## Calculated defect formation energy and density of states near the Fermi level for nitrogen vacancies

The table lists defect formation energy and density of states near the Fermi level for 10 nitrogen vacancies, calculated with PBEsol in Quantum ESPRESSO 7.5.

```
crystal    crystal structure                                               defect  defect formation energy (eV)  DOS within 0.4 eV of the Fermi level (states/eV per atom)
Ta2NbN3                 Pmm2            N vacancy (site 2 of 4), cell of 23 atoms                          3.80                                                       0.23
Zr2CN                 P4/nmm                          N vacancy, cell of 31 atoms                          3.61                                                       0.23
Hf5CN4                  I4/m                          N vacancy, cell of 29 atoms                          3.69                                                       0.29
Ga2CuSiN4              P-6m2           N vacancy (next to 3 Cu), cell of 31 atoms                         -0.23                                                       0.29
Hf2Ti2CN3               R-3m  N vacancy (next to 3 Hf and 3 Ti), cell of 31 atoms                          3.14                                                       0.30
Zr3HfN4                 C2/m  N vacancy (next to 2 Hf and 4 Zr), cell of 31 atoms                          3.53                                                       0.32
Nb2CN                   R-3m                          N vacancy, cell of 27 atoms                          1.50                                                       0.34
ZrWN2                  P-6m2   N vacancy (next to 2 W and 3 Zr), cell of 31 atoms                          1.79                                                       0.37
TiMoN2                  P3m1            N vacancy (site 1 of 4), cell of 31 atoms                          3.74                                                       0.49
Ti2AlN              P6_3/mmc                          N vacancy, cell of 31 atoms                          5.08                                                       0.55
```

This table shows no consistent relation between the defect formation energy and the density of states near the Fermi level. Of the entries, 3 contain titanium. Their density of states near the Fermi level averages 0.45 states/eV per atom, that of the others 0.30 states/eV per atom.

For each defect: neutral charge, atoms added or removed via the pure elements.